This entry records electron affinity, band gap and ionisation energy for 16 films that contain silicon. None of the values are measured: each comes from an LDA calculation in GPAW. These runs used structures relaxed previously with PBE.

<table>
<tr><th>crystal</th><th>crystal structure</th><th>film</th><th>electron affinity (eV)</th><th>band gap (eV)</th><th>ionisation energy (eV)</th></tr>
<tr><td>SiGe2Pb(100)</td><td>Pmn2_1</td><td>4.2 Å</td><td>4.1</td><td>0.410</td><td>4.5</td></tr>
<tr><td>Si3Sn(11-20)</td><td>P3m1</td><td>12.2 Å, H-capped</td><td>3.8</td><td>0.747</td><td>4.5</td></tr>
<tr><td>SiSn(100)</td><td>Pmm2</td><td>6.4 Å, H-capped</td><td>3.4</td><td>1.281</td><td>4.7</td></tr>
<tr><td>SiGe(010)</td><td>Amm2</td><td>5.9 Å, H-capped</td><td>3.5</td><td>1.315</td><td>4.8</td></tr>
<tr><td>SiGe4Sn(11-20)</td><td>P3m1</td><td>4.1 Å, H-capped</td><td>3.3</td><td>1.726</td><td>5.0</td></tr>
<tr><td>TaIrSi2(100)</td><td>Pmn2_1</td><td>4.1 Å</td><td>4.8</td><td>0.196</td><td>5.0</td></tr>
<tr><td>Si4GeC(010)</td><td>Cm</td><td>3.6 Å</td><td>4.4</td><td>0.819</td><td>5.3</td></tr>
<tr><td>Si2P2O(010)</td><td>Cmc2_1</td><td>6.4 Å</td><td>4.4</td><td>1.039</td><td>5.4</td></tr>
<tr><td>ZnSiN2(11-20)</td><td>P3m1</td><td>4.6 Å</td><td>4.8</td><td>1.157</td><td>5.9</td></tr>
<tr><td>Si3N4(0001)</td><td>P6_3/m</td><td>4.4 Å</td><td>4.9</td><td>1.221</td><td>6.1</td></tr>
<tr><td>SiSe2(110)</td><td>I-42d</td><td>6.3 Å</td><td>4.5</td><td>1.773</td><td>6.3</td></tr>
<tr><td>Si2SnO6(001)</td><td>C2/c</td><td>10.2 Å</td><td>6.2</td><td>1.177</td><td>7.4</td></tr>
<tr><td>Si5S8O2(110)</td><td>–</td><td>10 Å, O at the surface</td><td>4.4</td><td>3.041</td><td>7.4</td></tr>
<tr><td>SiGeO4(100)</td><td>Cmmm</td><td>9.2 Å</td><td>5.8</td><td>2.254</td><td>8.1</td></tr>
<tr><td>HfSiO4(110)</td><td>I4_1/amd</td><td>4.7 Å</td><td>4.4</td><td>3.715</td><td>8.1</td></tr>
<tr><td>SiO2(0001)</td><td>P3_221</td><td>7.4 Å</td><td>5.3</td><td>3.444</td><td>8.7</td></tr>
</table>

Of the crystals listed, Si2SnO6(001) has the largest electron affinity, at 6.2 eV, whilst SiGe4Sn(11-20) has the smallest, at 3.3 eV. Electron affinity and ionisation energy broadly go together here: a larger electron affinity usually comes with a higher ionisation energy.

Compare Si3N4(0001) and HfSiO4(110). Although Si3N4(0001) has the larger electron affinity (4.9 eV, with 4.4 eV for HfSiO4(110)), its ionisation energy is lower, at 6.1 eV against 8.1 eV. Of the crystals listed, 6 contain oxygen. Their mean electron affinity is 5.1 eV, whilst the others come to 4.2 eV.